Mean nearest-neighbour distance, minimum optical phonon frequency and band gap of crystals that contain hydrogen from calculation

In what follows, 10 crystals that contain hydrogen are compared by their mean nearest-neighbour distance, minimum optical phonon frequency and band gap, all calculated with r2SCAN in GPAW 26.7.0.

| crystal | mean nearest-neighbour distance (Å) | min. optical phonon at Γ (cm⁻¹) | band gap (eV) |
|---|---|---|---|
| TiH2 (I4/mmm) | 1.91 | 1088.34 | 0.0 |
| KCuH3 (I4/mcm) | 1.83 | -373.03 | 0.0 |
| Lu2H2C (I-4m2) | 2.12 | 97.86 | 0.7 |
| Ca2FeH6 (Fm-3m) | 1.79 | 217.08 | 2.0 |
| YH2 (fluorite) | 2.25 | 922.31 | 0.0 |
| LiAlH4 (I4_1/a) | 1.70 | 135.22 | 4.6 |
| ScH2 (fluorite) | 2.06 | 994.53 | 0.0 |
| NaLiSiH6 (F-43m) | 1.72 | 44.74 | 2.1 |
| CsSrH3 (cubic perovskite) | 2.63 | 68.82 | 3.3 |
| GaSnPbH (P3m1) | 2.18 | -87.19 | 0.0 |

The minimum optical phonon frequency ranges from -373.03 cm⁻¹ for KCuH3 to 1088.34 cm⁻¹ for TiH2. Across these crystals, the band gap does not follow the minimum optical phonon frequency in any evident way. Negative values in the phonon table are the conventional way of listing imaginary frequencies. Where they occur, the structure is not stable in the form given.